# The substitution energy, distance to the site's neighbours and change in volume per atom of bromine-doped crystals

Here we look at 10 bromine-doped crystals. For each one, the table gives the substitution energy, distance to the site's neighbours and change in volume per atom as calculated with PET-OMat-S using UPET.

```
crystal,crystal structure,defect,substitution energy (eV),mean distance to neighbours (Å),change in volume (%)
Rb2TeS,P3,"Br-doped, cell of 36 atoms",-1.6,3.39,-1.13
BaS,rock salt,"Br-doped, cell of 32 atoms",0.2,3.37,0.32
Na3ClO,Pm-3m,"Br-doped, cell of 40 atoms",0.4,3.24,0.62
NaSc2AgTe4,P4/mmm,"Br-doped, cell of 32 atoms",-0.3,3.09,-0.15
ZnCd5Se2S4,Cm,"Br-doped, cell of 24 atoms",0.4,2.88,2.92
ZrHfGe2S2,P4mm,"Br-doped, cell of 24 atoms",1.5,2.85,1.64
PdSe2,Pa-3,"Br-doped, cell of 24 atoms",0.4,2.80,0.44
MgZnSe2,P3m1,"Br-doped, cell of 36 atoms",0.7,2.80,1.11
Zn4TeS3,P-43m,"Br-doped, cell of 32 atoms",0.0,2.67,-0.48
Cr2S3,R-3,"Br-doped, cell of 30 atoms",0.3,2.66,2.98
```

One trend stands out: when the substitution energy is higher, the change in volume per atom is in most cases larger too. Looking closely, Br-doped MgZnSe2 and Br-doped Cr2S3 do not fit the pattern. The substitution energy is 0.7 eV for Br-doped MgZnSe2 and 0.3 eV for Br-doped Cr2S3, while the change in volume per atom is 1.11 % for Br-doped MgZnSe2 and 2.98 % for Br-doped Cr2S3, so the change in volume per atom of Br-doped MgZnSe2 is smaller. Among these crystals, Br-doped Cr2S3 has the largest change in volume per atom (2.98 %). The smallest value, -1.13 %, is found for Br-doped Rb2TeS. Keep in mind that the defects are neutral and that their energies are given for exchange of atoms with the pure elements.